## Results for films that contain aluminium: electron affinity and ionisation energy

Calculations with PBE+D4 in CP2K 2026.2 gave the electron affinity and ionisation energy listed here for 12 films that contain aluminium. The structures had been relaxed beforehand with PBE.

| crystal | crystal structure | film | electron affinity (eV) | ionisation energy (eV) |
|---|---|---|---|---|
| AlGaO3(001) | C2/m | 5.6 Å | 5.54 | 7.22 |
| Al5As3P2(11-20) | R3m | 6.0 Å | 5.00 | 5.33 |
| Al2InAs2P(100) | Imm2 | 6.1 Å | 4.92 | 5.38 |
| Al2CS(11-20) | R-3m | 9.6 Å | 4.62 | 4.79 |
| Al4SbAsP2(010) | Cm | 10.1 Å | 4.61 | 5.32 |
| Al4GaP5(11-20) | R3m | 3.9 Å | 3.96 | 6.23 |
| AlGa2As3(11-20) | P3m1 | 8.1 Å | 3.83 | 4.97 |
| AlGa4P5(100) | Imm2 | 3.9 Å | 3.82 | 5.87 |
| AlAs(110) | zinc blende | 4.1 Å | 3.78 | 5.77 |
| Al2O3(10-11) | R-3c | 7.9 Å | 3.67 | 7.30 |
| AlN(110) | rock salt | 10.1 Å | 3.58 | 4.67 |
| LuAlO3(11-20) | R3c | 10.5 Å | 2.52 | 6.19 |

Across the table, the ionisation energy gave no clear indication of the electron affinity. Of all entries, the ionisation energy was highest for Al2O3(10-11) (7.30 eV) and lowest for AlN(110) (4.67 eV).